Below you will find 7 crystals of space group P3m1 that contain antimony, each with its maximum zone-centre phonon frequency without LO shift, density and lattice parameter a. These numbers were calculated, not measured: the method is PBE, and the program is CP2K 2026.2.

```
crystal     max. phonon at Γ, no LO shift (cm⁻¹)  density (g/cm³)   a (Å)
BSbP2                                     617.17            4.026  3.4538
CdGeSbN                                   593.79            5.739  3.9841
GaInSb2                                   213.93            5.270  4.5518
AlIn2SbAs2                                331.79            4.885  4.3845
Al2GaSbP2                                 422.14            3.553  4.0682
AlIn2Sb2As                                333.35            4.938  4.5042
InAlSb2                                   296.07            4.784  4.5536
```

The lattice parameter a and the maximum zone-centre phonon frequency without LO shift tend to move in opposite directions: where the lattice parameter a is larger, the maximum zone-centre phonon frequency without LO shift is mostly lower. AlIn2Sb2As and AlIn2SbAs2 go against this. With 4.5042 Å, AlIn2Sb2As has the larger lattice parameter a (for AlIn2SbAs2 it is 4.3845 Å), but the maximum zone-centre phonon frequency without LO shift of AlIn2Sb2As, 333.35 cm⁻¹, is higher than that of AlIn2SbAs2, 331.79 cm⁻¹. The highest maximum zone-centre phonon frequency without LO shift belongs to BSbP2 (617.17 cm⁻¹), and the lowest to GaInSb2 (213.93 cm⁻¹).

Calculations of this kind say nothing about whether each of these crystals can be made, and some of them exist only on paper.